### Calculated electron affinity, ionisation energy and minimum direct gap of films that contain tin

The table below lists the electron affinity, ionisation energy and minimum direct gap of 8 films that contain tin, all calculated with HSE03 in VASP. The crystal structures were relaxed beforehand with a different method, PBE.

| crystal | crystal structure | film | electron affinity (eV) | ionisation energy (eV) | minimum direct gap (eV) |
|---|---|---|---|---|---|
| MgSnN2(11-20) | P3m1 | 8.6 Å | 4.747 | 5.63 | 0.88 |
| ZnSnAsP(010) | Cc | 4.1 Å | 4.111 | 5.55 | 1.77 |
| Sn2TeSe(11-20) | R-3m | 8.8 Å | 3.824 | 4.81 | 1.06 |
| SrSnN2(100) | P4/nmm | 6.0 Å | 3.756 | 3.98 | 0.26 |
| SnPbSe2(11-20) | R-3m | 8.7 Å | 3.577 | 4.82 | 1.34 |
| Si3Sn(11-20) | P3m1 | 4.1 Å, H-capped | 2.624 | 5.84 | 3.60 |
| Ba2Sn(010) | Pnma | 11.4 Å | 2.105 | 2.45 | 0.35 |
| SnF2(001) | P4_12_12 | 10.6 Å | 2.095 | 6.21 | 4.12 |

The minimum direct gap ranges from 0.26 eV for SrSnN2(100) to 4.12 eV for SnF2(001). The ionisation energy and the minimum direct gap tend to rise together: most crystals with a higher ionisation energy also have a larger minimum direct gap. The comparison of MgSnN2(11-20) with SnPbSe2(11-20) runs against this pattern. Although MgSnN2(11-20) has a higher ionisation energy (5.63 eV versus 4.82 eV), its minimum direct gap of 0.88 eV is smaller than that of SnPbSe2(11-20) (1.34 eV).